**Table of band gaps for crystals that contain gallium**

The following table gives calculated band gaps for 7 crystals that contain gallium. The calculations used PBE as implemented in Quantum ESPRESSO 7.5. Unlike the other columns, the mean atomic mass derives from the formula rather than from the calculations.

```
crystal     structure  band gap (eV)  mean atomic mass (u)
Ga6SbAs3PN         Cm          0.000                    67
Ga2In3N5         R-3m          0.231                    55
MnAlGa2       Heusler          0.000                    55
Al2GaInN4        P4mm          0.000                    37
Ga2B3As2N3         Cm          0.500                    36
Al3Ga5N8         P3m1          2.494                    34
ScAl2Ga2N5         Cm          2.055                    31
```

The mean band gap is 1.137 eV for the 4 crystals that contain aluminium and 0.244 eV for all other crystals in the table. In most pairs of crystals, the one whose mean atomic mass is higher has the smaller band gap. Ga2In3N5 has a higher mean atomic mass than Al2GaInN4 (55 u against 37 u), yet its band gap is larger, at 0.231 eV against 0.000 eV. Calculations with PBE generally yield band gaps smaller than those found in experiment.